The table gives minimum direct gaps for 8 crystals that contain zirconium, calculated with HSE06@PBE in GPAW. All calculations use structures relaxed with r2SCAN. Mean atomic mass needs no calculation and is derived from the formula.

| crystal | structure | mean atomic mass (u) | minimum direct gap (eV) |
|---|---|---|---|
| ZrHfPb2O6 | Fm-3m | 78.0 | 3.5 |
| Zr2As3PS12 | Pm | 45.7 | 2.3 |
| ZrAl2PbO6 | R32 | 44.8 | 4.3 |
| ZrHfPb2O6 | Pmm2 | 78.0 | 3.7 |
| ZrGeSn2Se4S4 | C2 | 70.4 | 2.4 |
| PbZrO3 | Pbam | 69.3 | 3.8 |
| MgZrO3 | Cm | 32.7 | 5.0 |
| CaZrO3 | P4mm | 35.9 | 5.6 |

Minimum direct gap ranges from 2.3 eV for Zr2As3PS12 to 5.6 eV for CaZrO3. Broadly, minimum direct gap falls as mean atomic mass rises. The tendency fails for ZrHfPb2O6 (Pmm2) and Zr2As3PS12: mean atomic mass 78.0 u against 45.7 u, minimum direct gap 3.7 eV against 2.3 eV. The crystal with the higher mean atomic mass, ZrHfPb2O6 (Pmm2), has the larger minimum direct gap.